We tabulate the mean nearest-neighbour distance, density of states near the Fermi level and formation energy for 10 crystals that contain selenium. Every entry was calculated. The method is r2SCAN, and the program is the unnamed code.

<table>
<tr><th>crystal</th><th>structure</th><th>mean nearest-neighbour distance (Å)</th><th>DOS within 0.2 eV of the Fermi level (states/eV per atom)</th><th>formation energy (eV/atom)</th></tr>
<tr><td>AlGaCu2Se2O2</td><td>C2</td><td>2.068</td><td>0.029</td><td>-1.07</td></tr>
<tr><td>LiIn2BiSe2</td><td>I-4m2</td><td>2.652</td><td>0.103</td><td>-0.66</td></tr>
<tr><td>KNi2Se2</td><td>I4/mmm</td><td>2.562</td><td>1.117</td><td>-0.59</td></tr>
<tr><td>Cd2SnSe3</td><td>P-3m1</td><td>2.880</td><td>0.059</td><td>-0.58</td></tr>
<tr><td>Ta2Se5</td><td>Cmmm</td><td>2.502</td><td>0.567</td><td>-0.48</td></tr>
<tr><td>ZnCu2PbSe4</td><td>I-4</td><td>2.452</td><td>0.268</td><td>-0.41</td></tr>
<tr><td>GaSe</td><td>P6_3/mmc</td><td>2.663</td><td>0.347</td><td>-0.33</td></tr>
<tr><td>In2AuBiSe2</td><td>I-4m2</td><td>2.687</td><td>0.085</td><td>-0.23</td></tr>
<tr><td>HgSe</td><td>rock salt</td><td>2.869</td><td>0.499</td><td>-0.12</td></tr>
<tr><td>Cu2Se</td><td>Cmcm</td><td>2.326</td><td>0.037</td><td>-0.08</td></tr>
</table>

Knowing the mean nearest-neighbour distance does not help to predict the density of states near the Fermi level for these crystals. The density of states near the Fermi level ranges from 0.029 states/eV per atom to 1.117 states/eV per atom. The low end is AlGaCu2Se2O2. The high end is KNi2Se2.